Crystals that contain nitrogen: minimum direct gaps

Calculated here with LDA in GPAW: minimum direct gaps of 9 crystals that contain nitrogen, one row per crystal. For the structures, a prior rev-vdW-DF2 relaxation was used. Mean atomic mass comes from the chemical formula, not from the calculations.

```
crystal   structure  mean atomic mass (u)  minimum direct gap (eV)
InB7N8         Cmm2                 18.91                    2.575
AlGaBN3        Cmcm                 24.92                    2.380
NaBiHN          R3m                 61.75                    1.815
AlGa2N3        Cmcm                 34.74                    1.794
ZnPbNCl        P3m1                 80.51                    1.681
InB7N8         Amm2                 18.91                    0.729
CaInH2N       P-6m2                 34.18                    0.570
AlB5P3N3      P-6m2                 18.00                    0.520
InB3N4         C2/m                 25.41                    0.161
```

At the top of the range sits InB7N8 (Cmm2), with a minimum direct gap of 2.575 eV. InB3N4 is at the bottom with 0.161 eV. Knowing the mean atomic mass of a crystal here says little about its minimum direct gap. A pair worth recording: AlGaBN3 and InB3N4, nearly matched in mean atomic mass (24.92 u, 25.41 u) but clearly apart in minimum direct gap (2.380 eV, 0.161 eV).